## Project table of sheets that contain tellurium with minimum direct gap, electron affinity and ionisation energy

Below are calculated minimum direct gap, electron affinity and ionisation energy for 8 sheets that contain tellurium. The method throughout is HSEsol, and the code is VASP. The crystal structures were relaxed beforehand with PBE+D3(BJ), not with the method used for these values.

\begin{tabular}{lrrrr}
\hline
crystal & form & minimum direct gap (eV) & electron affinity (eV) & ionisation energy (eV) \\
\hline
Sb2TeSe2 & 3 layers & 0.57 & 4.8 & 5.3 \\
BiSb3Te6 & 2 layers & 0.66 & 4.4 & 5.0 \\
Bi2Te3 & 2 layers & 0.84 & 4.5 & 5.3 \\
BiSbTeSe2 & 2 layers & 0.86 & 4.8 & 5.7 \\
Sb2Te3 & 2 layers & 0.95 & 4.1 & 4.9 \\
Sb2Te2O & single layer & 1.50 & 3.7 & 5.1 \\
GaTe & turned 180°, Te over a hollow & 1.79 & 3.8 & 5.2 \\
Ga4TeSe3 & 2 layers & 1.99 & 4.0 & 5.9 \\
\hline
\end{tabular}

The largest minimum direct gap belongs to Ga4TeSe3, with 1.99 eV, and the smallest minimum direct gap to Sb2TeSe2, with 0.57 eV. Where the electron affinity is larger, the minimum direct gap is usually smaller. Take BiSbTeSe2 (electron affinity 4.8 eV, minimum direct gap 0.86 eV) and BiSb3Te6 (electron affinity 4.4 eV, minimum direct gap 0.66 eV). The first has the larger electron affinity, but its minimum direct gap is larger, which goes against the trend. Split the table in two: the 5 crystals that contain antimony average 0.91 eV in minimum direct gap, and the rest average 1.54 eV.